**Density, Poisson's ratio and shear modulus for a set of crystals that contain copper**

The data cover 20 crystals that contain copper. For each one the table gives the density, Poisson's ratio and shear modulus. We calculated them with PBEsol, using the unnamed plane-wave code.

| crystal | structure | density (g/cm³) | Poisson's ratio | shear modulus (GPa) |
|---|---|---|---|---|
| TaCuW2 | F-43m | 16.64 | 0.3903 | 58.9 |
| ZnGaCuIr | I-4m2 | 12.34 | 0.3580 | 59.1 |
| Ti2Al2Cu2PtIr | P-4m2 | 9.90 | 0.3835 | 47.4 |
| TiCuAgRu | I-4m2 | 9.53 | 0.3560 | 59.6 |
| Ni3Cu | Cu3Au type | 9.40 | 0.3132 | 91.6 |
| Ni7Cu | Fm-3m | 9.40 | 0.3069 | 98.0 |
| NbAlCuAg | P4mm | 8.08 | 0.3080 | 66.2 |
| CuBiO2 | R-3m | 7.41 | 0.4157 | 19.1 |
| Zr4Ti4CuAg3 | I4mm | 7.22 | 0.3402 | 42.7 |
| Ti2GaCu | P4/mmm | 6.59 | 0.3081 | 60.1 |
| NiCuO2 | P-4m2 | 6.34 | 0.4144 | 33.8 |
| Y4Cu4Se3SO4 | I4mm | 6.29 | 0.3064 | 41.9 |
| ScZnCu | Cmcm | 6.15 | 0.3131 | 43.5 |
| ZnCu2PbSe2S2 | Fmm2 | 5.94 | 0.3537 | 21.8 |
| ZnCuO2 | P-4m2 | 5.83 | 0.4071 | 28.8 |
| Al3Cu2Sn | Fmm2 | 5.72 | 0.2774 | 53.0 |
| AlGaCuAgTe4 | I-4 | 5.71 | 0.3270 | 20.8 |
| ZrZnCu2Se4 | I-4 | 5.54 | 0.4113 | 13.2 |
| ZnCu2SnSe2S2 | Fmm2 | 5.28 | 0.3302 | 27.8 |
| Al2Cu2SeS3 | C2 | 3.93 | 0.3241 | 34.4 |

The shear modulus is highest for Ni7Cu and lowest for ZrZnCu2Se4. The values are 98.0 GPa and 13.2 GPa. The table shows a trend. Where the shear modulus is higher, the density is mostly higher. Al3Cu2Sn is an exception. Its shear modulus is higher than that of CuBiO2 (53.0 GPa against 19.1 GPa). Yet its density is lower: 5.72 g/cm³ against 7.41 g/cm³. Compare ZnGaCuIr (shear modulus 59.1 GPa, density 12.34 g/cm³) with Ti2GaCu (shear modulus 60.1 GPa, density 6.59 g/cm³). The shear modulus is close, the density is clearly different. 3 crystals in the table contain nickel. Their mean shear modulus is 74.5 GPa, against 41.1 GPa for the rest.